# Computed mean nearest-neighbour distance and density for crystals that contain cerium

I've put the mean nearest-neighbour distance and density of 18 crystals that contain cerium into the table below. The figures come from PBEsol calculations run in GPAW.

\begin{tabular}{lrrr}
\hline
crystal & structure & mean nearest-neighbour distance (Å) & density (g/cm³) \\
\hline
CeMg4Ag2Pt & R-3m & 2.7322 & 6.582 \\
Ce2SO2 & P-3m1 & 2.4544 & 6.471 \\
CeYO3 & P3m1 & 2.2971 & 6.540 \\
BaSrCeSnO6 & Pmmm & 2.2591 & 6.269 \\
LaCe2Ir9 & R3m & 2.7361 & 16.829 \\
LaCeCd3Pb3 & P-4m2 & 3.2994 & 9.895 \\
CeFePO & P4/nmm & 2.2474 & 7.027 \\
LaCeCo2Si2 & P4mm & 2.5289 & 6.826 \\
CeAg2Ge2 & I4/mmm & 2.6562 & 8.498 \\
CeGa6Pd & P4/mmm & 2.5911 & 7.558 \\
CeMo2Si2C & P4/mmm & 2.2661 & 7.171 \\
BaNaCeSbO6 & F-43m & 2.2055 & 5.831 \\
CeTi & R-3m & 3.0517 & 7.513 \\
CeZrNi4 & F-43m & 2.6028 & 9.113 \\
Ce2YScO6 & P3m1 & 2.2299 & 6.283 \\
CeB6 & Pm-3m & 1.8205 & 4.972 \\
BaCeO3 & cubic perovskite & 2.3948 & 6.245 \\
Ce2HfO6 & P-3m1 & 2.2376 & 8.305 \\
\hline
\end{tabular}

If you compare two crystals, the one with the higher density usually has the larger mean nearest-neighbour distance as well. Ce2HfO6 goes against this: its density is higher than that of CeMg4Ag2Pt (8.305 g/cm³ against 6.582 g/cm³), yet its mean nearest-neighbour distance is smaller (2.2376 Å against 2.7322 Å). The same happens with CeFePO and Ce2SO2. CeFePO has the higher density, at 7.027 g/cm³ compared with 6.471 g/cm³, and yet its mean nearest-neighbour distance is smaller, at 2.2474 Å compared with 2.4544 Å for Ce2SO2. The 3 crystals that contain lanthanum have a mean density of 11.183 g/cm³, compared with 6.959 g/cm³ for the rest.